The table that follows reports the minimum direct gap and electron affinity of 14 films with (11-20) faces, each calculated with r2SCAN+D3(BJ) in GPAW. The calculations start from structures that had already been relaxed with PBE.

```
crystal             crystal structure                    film  minimum direct gap (eV)  electron affinity (eV)
InN(11-20)                   wurtzite                   9.0 Å                      0.6                     4.9
Ga2S3(11-20)                     R-3c                   6.2 Å                      1.6                     4.9
GaIn2As3(11-20)                  P3m1                   6.4 Å                      1.1                     4.5
Al5Ga5As6P4(11-20)                  –  10 Å, P at the surface                      1.4                     4.4
GaInAs2(11-20)                   P3m1                   6.3 Å                      1.5                     4.3
AlB2AsP2(11-20)                  P3m1                   3.5 Å                      1.8                     4.1
GaInAsP(11-20)                   P3m1                   8.3 Å                      1.7                     3.8
Ga4BiSbP2(11-20)                    –  8 Å, Bi at the surface                      1.4                     3.7
ZnCdTe2(11-20)                    R3m                   9.0 Å                      1.9                     3.6
LiGaSe2(11-20)                    R3m                   4.1 Å                      3.0                     3.5
GaAlN2(11-20)                    P3m1                   7.9 Å                      2.5                     3.4
AlH3(11-20)                      R-3c                   4.5 Å                      3.6                     3.2
Al2CS(11-20)                      R3m                   3.5 Å                      2.2                     2.8
SiC(11-20)                   wurtzite         9.3 Å, H-capped                      3.3                     2.0
```

The mean electron affinity is 4.4 eV among the 4 crystals that contain indium and 3.6 eV among the rest. As a rule, though not without exceptions, a larger minimum direct gap goes along with a smaller electron affinity in this set. The trend does not hold for Ga2S3(11-20) and Al5Ga5As6P4(11-20). Although the minimum direct gap of Ga2S3(11-20), 1.6 eV, is larger than that of Al5Ga5As6P4(11-20), 1.4 eV, its electron affinity is larger, at 4.9 eV against 4.4 eV. AlB2AsP2(11-20) and Ga4BiSbP2(11-20) likewise do not follow the pattern: with a minimum direct gap of 1.8 eV, AlB2AsP2(11-20) lies above Ga4BiSbP2(11-20) at 1.4 eV, but the electron affinity of AlB2AsP2(11-20), 4.1 eV, is larger than the 3.7 eV found for Ga4BiSbP2(11-20).